The table covers 16 films with (110) faces that contain selenium. Their band gap, electron affinity and ionisation energy were not measured but calculated, using HSE06 as implemented in VASP 6.6.1. All crystal structures came from an earlier relaxation with PBEsol.

```
crystal            crystal structure                     film  band gap (eV)  electron affinity (eV)  ionisation energy (eV)
TlCuSe2(110)                   I-42d                    8.3 Å           0.76                     4.6                     5.4
Hg2TeSe(110)                  Pmc2_1                    7.7 Å           1.28                     4.2                     5.5
Pb5TeSe4(110)                   C2/m                    8.2 Å           1.44                     3.5                     4.9
HgSe(110)                zinc blende                    6.6 Å           1.45                     4.3                     5.8
SnSeS(110)                    I4_1md                    7.9 Å           1.52                     4.8                     6.3
Zn2SeO(110)                        –    8 Å, O at the surface           1.63                     4.4                     6.0
PbSe(110)                  rock salt                    8.6 Å           1.63                     3.4                     5.0
Pb2SeS(110)                   P4/mmm                    6.0 Å           1.99                     2.7                     4.6
GaCuSe2(110)                   I-42d                    7.9 Å           2.14                     3.7                     5.8
GaAgSe2(110)                   I-42d                    6.3 Å           2.15                     4.2                     6.4
CdSe(110)                zinc blende                    8.6 Å           2.32                     3.9                     6.3
Th5Si5Se4O16(110)                  –  13 Å, Se at the surface           2.66                     3.3                     5.9
ZnSe(110)                zinc blende                    6.0 Å           2.90                     3.4                     6.3
Zn2SeS(110)                        –    8 Å, S at the surface           3.07                     3.4                     6.5
Si3SeO5(110)                       –  11 Å, Se at the surface           3.71                     3.5                     7.2
BeSe(110)                zinc blende                    3.6 Å           4.41                     2.5                     6.9
```

The band gap ranged from 0.76 eV for TlCuSe2(110) to 4.41 eV for BeSe(110). In most pairs of crystals, the one with the higher ionisation energy also had the larger band gap. Not every pair followed it. Hg2TeSe(110) had a higher ionisation energy than Pb2SeS(110) (5.5 eV against 4.6 eV), but a band gap of 1.28 eV, which was smaller than the 1.99 eV of Pb2SeS(110).